VASP 6.6.1 was used with PBE+U to calculate the formation energy, maximum atomic spin moment and band gap on the k-point mesh of 8 crystals of space group Cmmm that contain oxygen. The table gives the results. A gap below 0.1 eV counts as zero.

<table>
<tr><th>crystal</th><th>formation energy (eV/atom)</th><th>max. spin moment of an atom (μB)</th><th>gap on the k-point mesh (eV)</th></tr>
<tr><td>NaGd4FeO8</td><td>-2.989</td><td>6.86</td><td>1.5</td></tr>
<tr><td>V3O7F</td><td>-2.194</td><td>0.00</td><td>0.2</td></tr>
<tr><td>Cs2VW5O18</td><td>-2.298</td><td>0.96</td><td>0.6</td></tr>
<tr><td>K2VW5O18</td><td>-2.278</td><td>0.96</td><td>0.6</td></tr>
<tr><td>SrEuZr2O6</td><td>-3.699</td><td>6.73</td><td>1.4</td></tr>
<tr><td>Ca2VCu2O5</td><td>-2.070</td><td>1.58</td><td>0.0</td></tr>
<tr><td>Rb2VW5O18</td><td>-2.289</td><td>0.96</td><td>0.6</td></tr>
<tr><td>K2GdNb5O15</td><td>-3.086</td><td>6.83</td><td>1.6</td></tr>
</table>

In band gap on the k-point mesh, K2GdNb5O15 leads the table with 1.6 eV. Ca2VCu2O5 comes last with 0.0 eV. The formation energy tends to fall as the band gap on the k-point mesh rises. It is mostly lower where the band gap on the k-point mesh is larger. NaGd4FeO8 and SrEuZr2O6 break the tendency. With 1.5 eV, the band gap on the k-point mesh of NaGd4FeO8 is larger than the 1.4 eV of SrEuZr2O6. Its formation energy, -2.989 eV/atom, is higher than the -3.699 eV/atom of SrEuZr2O6. The crystals that contain vanadium number 5. They have a mean band gap on the k-point mesh of 0.4 eV. For the rest it is 1.5 eV.